The table below lists the minimum optical phonon frequency, formation energy and elastic constant C33 of 12 crystals of space group P-3m1, calculated with PET-OMAD-S in UPET 0.3.1.

<table>
<tr><th>crystal</th><th>min. optical phonon at Γ (cm⁻¹)</th><th>formation energy (eV/atom)</th><th>C33 (GPa)</th></tr>
<tr><td>ZrCu2Bi2</td><td>58</td><td>-0.11</td><td>39.92</td></tr>
<tr><td>CaHg2Bi2</td><td>31</td><td>-0.31</td><td>45.17</td></tr>
<tr><td>SrIn2H2</td><td>75</td><td>-0.31</td><td>47.41</td></tr>
<tr><td>CaBe2Sb2</td><td>40</td><td>-0.31</td><td>92.49</td></tr>
<tr><td>In3Te2S</td><td>59</td><td>-0.33</td><td>65.61</td></tr>
<tr><td>Sn6SeS5</td><td>31</td><td>-0.46</td><td>74.07</td></tr>
<tr><td>CaMg2Sb2</td><td>77</td><td>-0.73</td><td>65.09</td></tr>
<tr><td>ZrMoN2</td><td>146</td><td>-1.02</td><td>638.88</td></tr>
<tr><td>Ti2VC2N</td><td>198</td><td>-1.19</td><td>481.97</td></tr>
<tr><td>KInBr2</td><td>39</td><td>-1.23</td><td>28.88</td></tr>
<tr><td>Zr2VN3</td><td>150</td><td>-1.64</td><td>366.43</td></tr>
<tr><td>Sc5InN6</td><td>90</td><td>-1.71</td><td>383.70</td></tr>
</table>

For most pairs of crystals in the table, the one with the higher elastic constant C33 also has the higher minimum optical phonon frequency. Sn6SeS5 and ZrCu2Bi2 go against this tendency. Sn6SeS5 has the higher elastic constant C33 of the two (74.07 GPa against 39.92 GPa). Yet its minimum optical phonon frequency is lower: 31 cm⁻¹ against 58 cm⁻¹.

The 4 crystals that contain nitrogen have a mean elastic constant C33 of 467.75 GPa, compared with 57.33 GPa for the remaining ones. The highest elastic constant C33 in the table belongs to ZrMoN2, with 638.88 GPa. At the other end of the range lies KInBr2, with 28.88 GPa.